Using SIESTA at the PBEsol level, I obtained the maximum atomic spin moment and density of states near the Fermi level of 8 point defects in crystals that contain oxygen, as listed below. I did not relax the structures again, as this had been done beforehand with r2SCAN.

| crystal | crystal structure | defect | max. spin moment of an atom (μB) | DOS within 0.4 eV of the Fermi level (states/eV per atom) |
|---|---|---|---|---|
| VO2 | P4_2/mnm | La-doped, cell of 24 atoms | 1.7 | 0.4 |
| NbCrO4 | I-4m2 | 25% N | 2.0 | 0.4 |
| TaNbV2O8 | Cmm2 | V vacancy (site 2 of 2), cell of 23 atoms | 1.2 | 0.3 |
| SrCuO2 | P4/mmm | Cr-doped, cell of 32 atoms | 3.0 | 0.3 |
| La2BiO2 | I4/mmm | Mo-doped, cell of 25 atoms | 3.7 | 0.2 |
| CaMn2Si4O12 | C2 | O vacancy (site 3 of 6), cell of 37 atoms | 4.1 | 0.1 |
| Cu3Sn4O12 | Im-3 | 25% Ge | 0.2 | 0.3 |
| Ba2NbFeO6 | P4/mmm | 4.17% Cl | 3.6 | 0.2 |

The density of states near the Fermi level and the maximum atomic spin moment tend to move in opposite directions: where the density of states near the Fermi level is higher, the maximum atomic spin moment is mostly smaller. One counterexample is NbCrO4 with 25% N compared with Cu3Sn4O12 with 25% Ge. Its density of states near the Fermi level is higher (0.4 states/eV per atom versus 0.3 states/eV per atom), while its maximum atomic spin moment is larger (2.0 μB versus 0.2 μB). The maximum atomic spin moment ranges from 0.2 μB for Cu3Sn4O12 with 25% Ge up to 4.1 μB for the O vacancy in CaMn2Si4O12.